Effective hole mass, band gap and effective electron mass of single layers

I calculated the effective hole mass, band gap and effective electron mass of 7 single layers with PBEsol in VASP 6.6.1, and the results are in the table below.

```
crystal,hole mass (mₑ),band gap (eV),electron mass (mₑ)
Ge5SnTe3Se3,0.2,0.63,0.1
Pb4TeSeS2,0.2,1.10,0.2
SnIBr,1.1,2.11,0.3
ZrSn2Se3S3,0.3,0.46,0.5
CaHBr,2.9,4.05,0.6
W3MoTe2Se6,0.5,1.39,0.6
Mo4TeSe4S3,0.7,1.51,0.7
```

The band gap ranges from 0.46 eV for ZrSn2Se3S3 to 4.05 eV for CaHBr. As a rule, a larger band gap goes with a larger effective hole mass in this table, with some exceptions. Compare Pb4TeSeS2 and ZrSn2Se3S3: the band gap is larger for Pb4TeSeS2 (1.10 eV, against 0.46 eV), but the effective hole mass is smaller (0.2 mₑ, against 0.3 mₑ). If you separate the 4 crystals that contain tellurium from the others, the mean band gap comes to 1.16 eV for them and 2.21 eV for the rest.